Change in volume per atom and distance to the site's neighbours in a set of point defects in crystals that contain carbon

This table gathers calculated change in volume per atom and distance to the site's neighbours for 12 point defects in crystals that contain carbon. The calculations were done in VASP 6.6.1 with r2SCAN.

```
crystal,crystal structure,defect,change in volume (%),mean distance to neighbours (Å)
Si3Ge2C,P3m1,16.7% Sb,7.97,2.352
Zr6CN5,P-3m1,20% S,7.70,2.672
Ti5CN4,R-3m,20% Zr,5.41,2.243
Ti5TaSi2C4,P3m1,16.7% Ga,0.60,2.910
HfWC,P3m1,"B-doped, cell of 27 atoms",0.59,2.231
Nb2PC,P6_3/mmc,"Sc-doped, cell of 32 atoms",0.44,2.270
NbGeC2,P3m1,25% Ta,-0.08,2.064
Sr2SiCN4,C2/m,"B-doped, cell of 32 atoms",-0.14,1.334
Hf2Ta2VC5,R3m,6.67% N,-0.33,2.292
TaCrAlC,P-3m1,12.5% Ti,-0.41,2.104
Si2PbC3,P3m1,"P-doped, cell of 36 atoms",-0.44,1.881
CuCSN,R3m,25% Co,-1.57,1.888
```

The change in volume per atom spans from -1.57 % for CuCSN with 25% Co to 7.97 % for Si3Ge2C with 16.7% Sb. The change in volume per atom and the distance to the site's neighbours mostly rise together here. Not every pair fits. B-doped HfWC has a change in volume per atom of 0.59 % and Hf2Ta2VC5 with 6.67% N one of -0.33 %, so the change in volume per atom of B-doped HfWC is larger, but the distance to the site's neighbours of B-doped HfWC is smaller: 2.231 Å, compared with 2.292 Å for Hf2Ta2VC5 with 6.67% N. A similar change in volume per atom does not mean a similar distance to the site's neighbours: Ti5TaSi2C4 with 16.7% Ga has 0.60 % and B-doped HfWC has 0.59 %, but their distances to the site's neighbours are 2.910 Å and 2.231 Å.